Computed maximum atomic spin moments of selected crystals of space group R-3m

This table holds calculated maximum atomic spin moments for 18 crystals of space group R-3m. The calculations were done in VASP at the MS2 level. Structural relaxation was done beforehand, with PBEsol. One column, the mean atomic mass, comes from the formula rather than from the calculations.

| crystal | mean atomic mass (u) | max. spin moment of an atom (μB) |
|---|---|---|
| LiMn4O8 | 27.3 | 2.57 |
| MgMn4O8 | 28.6 | 2.39 |
| CaMn4O8 | 29.8 | 2.30 |
| TiCr4C5 | 31.6 | 2.01 |
| Co3Cu3O8 | 35.4 | 2.10 |
| BaMn4O8 | 37.3 | 2.29 |
| NiO | 37.3 | 1.56 |
| FeNi | 57.3 | 2.64 |
| Fe2TeO | 63.8 | 2.98 |
| GdZnPO | 67.4 | 6.82 |
| Mn2Ni4HgSi | 71.7 | 3.58 |
| Nb6Co7 | 74.6 | 1.46 |
| FeRu | 78.5 | 2.03 |
| Fe3Pb2 | 116.4 | 2.41 |
| Co3Pb2 | 118.2 | 1.55 |
| FePt | 125.5 | 2.98 |
| NiPt | 126.9 | 1.03 |
| CoPt | 127.0 | 1.99 |

The largest maximum atomic spin moment in the table belongs to GdZnPO, at 6.82 μB. The smallest belongs to NiPt, at 1.03 μB. The maximum atomic spin moment does not follow the mean atomic mass in any clear way here.